## Calculated electron affinity and ionisation energy for films that contain germanium

What follows is a table of 6 films that contain germanium. The electron affinity and ionisation energy in it were calculated at the PBE+D3 level with SIESTA 5.4.2. The crystal structures were relaxed beforehand with PBE, not with the method used for these values.

| crystal | crystal structure | film | electron affinity (eV) | ionisation energy (eV) |
|---|---|---|---|---|
| NaGeN(11-20) | P6_3mc | 9.3 Å | 1.89 | 2.872 |
| SiGeO4(110) | C222_1 | 10.1 Å | 4.48 | 8.280 |
| Ge3N4(0001) | P6_3/m | 7.8 Å | 5.08 | 5.735 |
| GeSnO4(110) | I4_1md | 9.4 Å | 6.45 | 7.825 |
| ZnGeN2(100) | Pna2_1 | 8.3 Å | 4.11 | 5.278 |
| ZnGeP2(110) | I-42d | 5.8 Å | 5.05 | 5.368 |

On the whole, electron affinity and ionisation energy rise together here. Where the electron affinity is larger, the ionisation energy is usually higher as well. For Ge3N4(0001) and SiGeO4(110), the electron affinity is 5.08 eV and 4.48 eV, and the ionisation energy is 5.735 eV and 8.280 eV. Here the crystal with the larger electron affinity has the lower ionisation energy, against the tendency. Of all the entries, NaGeN(11-20) has the smallest electron affinity (1.89 eV), while GeSnO4(110) has the largest (6.45 eV).